### Calculated band gap and surface energy of films with (11-20) faces

The table lists the band gap and surface energy of 9 films with (11-20) faces. All values were calculated with PBE in GPAW with local orbitals.

| crystal | crystal structure | film | band gap (eV) | surface energy (J/m²) |
|---|---|---|---|---|
| BeCdHgTe3(11-20) | P3m1 | 8.9 Å | 1.30 | 0.16 |
| ScGaAu(11-20) | P6_3mc | 4.4 Å | 0.00 | 1.23 |
| SnPb2SeS2(11-20) | P3m1 | 4.3 Å | 1.41 | 0.23 |
| AlInAsP(11-20) | R3m | 4.1 Å | 1.99 | 0.49 |
| CaMg2Bi2(11-20) | P-3m1 | 9.6 Å | 0.64 | 0.54 |
| AuPdSn2(11-20) | P-3m1 | 6.3 Å | 0.00 | 0.82 |
| PbSbAsO6(11-20) | P312 | 5.2 Å | 2.65 | 0.69 |
| Al2SbP(11-20) | R3m | 16.6 Å | 0.52 | 0.55 |
| TaNbC(11-20) | P3m1 | 4.7 Å | 0.00 | 3.28 |

At 3.28 J/m², the surface energy of TaNbC(11-20) is the highest in the set. At 0.16 J/m², that of BeCdHgTe3(11-20) is the lowest. Crystals with a higher surface energy tend to have a smaller band gap. One exception concerns PbSbAsO6(11-20) and BeCdHgTe3(11-20). Of the two, PbSbAsO6(11-20) has the higher surface energy, at 0.69 J/m² compared with 0.16 J/m². Its band gap of 2.65 eV is nevertheless larger than the 1.30 eV found for BeCdHgTe3(11-20).